**Point defects in crystals that contain silver and their gap between filled and empty levels and substitution energy**

Here you find calculated gap between filled and empty levels and substitution energy for 16 point defects in crystals that contain silver. The method is r2SCAN, and the program is the unnamed code.

\begin{tabular}{lrrrr}
\hline
crystal & crystal structure & defect & gap between filled and empty levels (eV) & substitution energy (eV) \\
\hline
Ag5PS4Cl2 & Amm2 & Si-doped, cell of 48 atoms & 0.00 & -0.6 \\
CdAg2SnSe2S2 & Fmm2 & Br-doped, cell of 32 atoms & 0.00 & 0.3 \\
Ag3SeNO3 & R3c & Sn-doped, cell of 32 atoms & 0.00 & -0.1 \\
BeAg2SiS4 & I-4 & In-doped, cell of 40 atoms & 0.00 & 1.3 \\
In5AgSe4S4 & P-42m & As-doped, cell of 28 atoms & 0.00 & 1.5 \\
Ga2Ag2TeS3 & C2 & Ge-doped, cell of 32 atoms & 0.00 & 2.0 \\
ZnAg2GeSe4 & I-4 & B-doped, cell of 40 atoms & 0.00 & 1.2 \\
Cu2AgPS4 & Pmn2\_1 & Br-doped, cell of 32 atoms & 0.26 & 0.9 \\
AgInTe2 & I-42d & Se-doped, cell of 32 atoms & 0.52 & -0.3 \\
ZnAg2GeTe4 & I-4 & Si-doped, cell of 32 atoms & 0.53 & -0.1 \\
Ag3AsS4 & Pmn2\_1 & Te-doped, cell of 32 atoms & 0.66 & 0.6 \\
Ag2S3 & Fdd2 & Cu-doped, cell of 30 atoms & 1.37 & -0.2 \\
MgInAg2F7 & Imma & Tl-doped, cell of 44 atoms & 1.46 & 3.3 \\
ZnAg2SiS4 & Pc & Hg-doped, cell of 32 atoms & 1.93 & 1.6 \\
ScV2AgO7 & C2 & Nb-doped, cell of 33 atoms & 2.15 & -0.7 \\
AgBC4N4 & P-43m & Ga-doped, cell of 40 atoms & 4.47 & 1.1 \\
\hline
\end{tabular}

In this table, gap between filled and empty levels and substitution energy show no clear relation. Group the crystals by whether they contain selenium. The 4 that do have a mean gap between filled and empty levels of 0.00 eV. Those that do not have a mean of 1.11 eV. We treat neutral defects only. The energies assume exchange of atoms with the pure elements.